This table collects calculated surface energy and mean nearest-neighbour distance for 11 films with (001) faces that contain iridium, obtained with PET-MAD-S 1.6 in UPET.

| crystal | crystal structure | film | surface energy (J/m²) | mean nearest-neighbour distance (Å) |
|---|---|---|---|---|
| IrO2(001) | rutile | 4.7 Å | 3.1 | 1.91 |
| CoIrSiGe(001) | P2_1 | 9.6 Å | 1.4 | 2.30 |
| IrS2(001) | Pa-3 | 8.5 Å | 0.7 | 2.32 |
| Ir2SbAsS2(001) | P2_1 | 11.8 Å | 1.3 | 2.37 |
| IrSi(001) | P2_13 | 7.1 Å | 1.4 | 2.43 |
| IrSnSe(001) | P2_1/c | 8.9 Å | 0.9 | 2.48 |
| Al9Ir2(001) | P2_1/c | 13.1 Å | 1.8 | 2.50 |
| IrTe2(001) | Pa-3 | 6.5 Å | 0.4 | 2.63 |
| IrMo(001) | Pmma | 9.7 Å | 2.7 | 2.67 |
| Ir(001) | fcc | 11.6 Å | 3.0 | 2.67 |
| IrW(001) | Pmma | 14.6 Å | 2.8 | 2.71 |

Within this table, the surface energy cannot be read from the mean nearest-neighbour distance. Among these crystals, the mean nearest-neighbour distance is largest for IrW(001) (2.71 Å) and smallest for IrO2(001) (1.91 Å).